For 15 crystals that contain iron we have calculated the degrees of spin polarisation near the Fermi level with AM05, and the runs were done in SIESTA. The results are tabulated below. Before these calculations, all structures were relaxed with PBEsol. The mean atomic mass is not a calculated result. It follows directly from the formula.

| crystal | degree of spin polarisation (%) | mean atomic mass (u) |
|---|---|---|
| Fe2O3 (R-3c) | 90.8 | 31.9 |
| KFe2As2 (I4/mmm) | 66.3 | 60.1 |
| FeCo (P2_1/m) | 64.7 | 57.4 |
| Fe3Pd4Pt (Pmmm) | 63.1 | 98.5 |
| Fe3Co4Pt (P4/mmm) | 57.6 | 74.8 |
| FePt (R-3m) | 50.4 | 125.5 |
| V2AlFe3 (P4/mmm) | 49.6 | 49.4 |
| FeP (Pnma) | 40.1 | 43.4 |
| La2FeO4 (I4/mmm) | 39.3 | 56.8 |
| FeNi3B2 (Fmm2) | 26.7 | 42.3 |
| MnFe3Ni4 (P2/m) | 15.8 | 57.2 |
| Li2FeCoO4 (P2/m) | 11.3 | 24.1 |
| NaFe2Sb2 (I4/mmm) | 8.2 | 75.6 |
| MnFePt6 (Fm-3m) | 3.0 | 160.2 |
| MnFeCo2Ni4 (Pmm2) | 1.7 | 57.9 |

Mean atomic mass and degree of spin polarisation near the Fermi level do not appear to be connected in any clear way across these crystals. Of the crystals listed, Fe2O3 has the highest degree of spin polarisation near the Fermi level, at 90.8 %, whilst MnFeCo2Ni4 has the lowest, at 1.7 %.